The table lists the lattice parameter a, band gap and formation energy of 9 crystals of space group R3m that contain fluorine, calculated with PBEsol in the unnamed plane-wave code.

| crystal | a (Å) | band gap (eV) | formation energy (eV/atom) |
|---|---|---|---|
| Ca2ClF3 | 3.8367 | 6.0 | -3.5479 |
| Ba2ClF3 | 4.3862 | 5.9 | -3.5441 |
| Sr2ClF3 | 4.1011 | 5.9 | -3.5647 |
| LuYO2F2 | 3.7419 | 5.1 | -3.8897 |
| LaYO2F2 | 3.9045 | 4.5 | -3.8890 |
| Pb2ClF3 | 4.1906 | 3.8 | -2.0282 |
| SmYO2F2 | 3.8217 | 0.0 | -3.7319 |
| Zn2AsF | 4.1578 | 0.0 | -0.6520 |
| PrYO2F2 | 3.8507 | 0.0 | -3.8241 |

Although Ca2ClF3 and PrYO2F2 are nearly equal in lattice parameter a, 3.8367 Å against 3.8507 Å, they differ clearly in band gap, 6.0 eV against 0.0 eV. Sorting the crystals by lattice parameter a leaves the band gap without any clear order, so the two appear unrelated in this set. A mean band gap of 5.4 eV is found for the 4 crystals that contain chlorine, against 1.9 eV for the remaining ones. Band gaps calculated with PBEsol are usually smaller than measured ones.